For 16 crystals of space group P-43m that contain carbon, the band gap, transverse speed of sound and Young's modulus were obtained from PBEsol calculations carried out in VASP 6.6.1, and the results are compiled below.

```
crystal     band gap (eV)  transverse speed of sound (km/s)  Young's modulus (GPa)
Ti3SiC4               0.6                              3.56                    130
Si4Ge3C               0.0                              4.06                    161
Si7C                  0.0                              5.27                    173
W3SiC4                0.0                              2.57                    195
SiSn3C4               1.6                              4.03                    250
WSi3C4                0.0                              4.15                    260
Si4GeC3               0.0                              5.41                    262
Si5C3                 0.0                              6.24                    274
TiSi3C4               1.8                              5.66                    278
Li4AlGa3C4            1.1                              5.44                    290
Li4Al3GaC4            1.0                              6.50                    302
Si3SnC4               1.7                              5.73                    354
Si3GeC4               1.5                              6.67                    414
SnC7                  1.3                              6.24                    498
Si3C5                 1.2                              8.17                    508
SiC7                  2.5                             10.01                    774
```

For the 3 crystals that contain tin, the band gap averages 1.5 eV, against 0.7 eV for all other entries. As a general tendency, crystals whose band gap is larger also have a higher Young's modulus. An exception is provided by SiSn3C4 and Li4Al3GaC4: SiSn3C4 has the larger band gap (1.6 eV against 1.0 eV), yet its Young's modulus is lower (250 GPa against 302 GPa). Smaller band gaps than measured are usually obtained with PBEsol.